# Grüneisen parameter and minimum optical phonon frequency of crystals of space group Fm-3m

The table lists the Grüneisen parameter and minimum optical phonon frequency of 13 crystals of space group Fm-3m, calculated with PET-OMAD-S in UPET. The mean atomic mass is determined by the formula and requires no calculation.

| crystal | mean atomic mass (u) | Grüneisen parameter at 300 K | min. optical phonon at Γ (cm⁻¹) |
|---|---|---|---|
| Sr2FeH6 | 26.3 | 0.90 | 132.1 |
| Sr6BiSbN2 | 88.4 | 1.24 | 35.4 |
| Li3Au | 54.4 | 1.57 | 175.9 |
| Mg2FeH6 | 12.3 | 2.18 | 208.8 |
| Ba2RuH6 | 42.4 | 1.36 | 97.9 |
| Rb2NaRhF6 | 41.1 | 1.63 | 62.4 |
| Li3Bi | 57.4 | 1.57 | 164.7 |
| Cs2NaYF6 | 49.2 | 1.61 | 59.0 |
| Ba2ZrTiO6 | 51.0 | 1.93 | 113.8 |
| Ba2HfTiO6 | 59.7 | 1.81 | 116.8 |
| Ba2TiNbO6 | 51.1 | 1.69 | 121.3 |
| Ba2TiSnO6 | 53.7 | 1.78 | 118.5 |
| Cs2NaInF6 | 51.8 | 1.60 | 68.8 |

The values show no systematic dependence of the Grüneisen parameter on the minimum optical phonon frequency. Among the crystals, the 4 that contain oxygen average 1.80 in Grüneisen parameter, against 1.52 for the remainder. The Grüneisen parameter is largest for Mg2FeH6, at 2.18, and smallest for Sr2FeH6, at 0.90.